Table of work function and maximum atomic spin moment for films with (0001) faces

For 10 films with (0001) faces, the table lists work function and maximum atomic spin moment as calculated at the PBE level in SIESTA 5.4.2. The crystal structures were relaxed beforehand with PBEsol.

```
crystal	crystal structure	film	work function (eV)	max. spin moment of an atom (μB)
Ta5Co9Ag6(0001)	–	10 Å, Ag at the surface	4.939	0.5
Co3W(0001)	P6_3/mmc	8.1 Å	4.794	0.6
TaCo3(0001)	–	10 Å, Co at the surface	4.652	1.1
Co2Ir(0001)	–	12 Å, Ir at the surface	5.097	1.7
Co(0001)	–	12 Å, Co at the surface	4.708	1.7
FeCo2(0001)	P-3m1	18.2 Å	4.845	2.4
Fe3Sn(0001)	P6_3/mmc	8.5 Å	4.307	2.5
MnFe2(0001)	P-3m1	4.8 Å	3.903	2.8
Mn3Sn(0001)	P6_3/mmc	4.2 Å	4.207	3.0
Fe2O3(0001)	R-3c	8.8 Å	3.613	3.6
```

The work function is largest for Co2Ir(0001) and smallest for Fe2O3(0001). As a rule, a larger work function goes with a smaller maximum atomic spin moment here, with some exceptions. FeCo2(0001) and TaCo3(0001) go against this: FeCo2(0001) has the larger work function of the two (4.845 eV against 4.652 eV), yet its maximum atomic spin moment is larger (2.4 μB against 1.1 μB). Co3W(0001) and FeCo2(0001) have nearly the same work function (4.794 eV and 4.845 eV) but clearly different maximum atomic spin moment (0.6 μB and 2.4 μB). The 6 crystals that contain cobalt have a mean work function of 4.839 eV, against 4.008 eV for the others.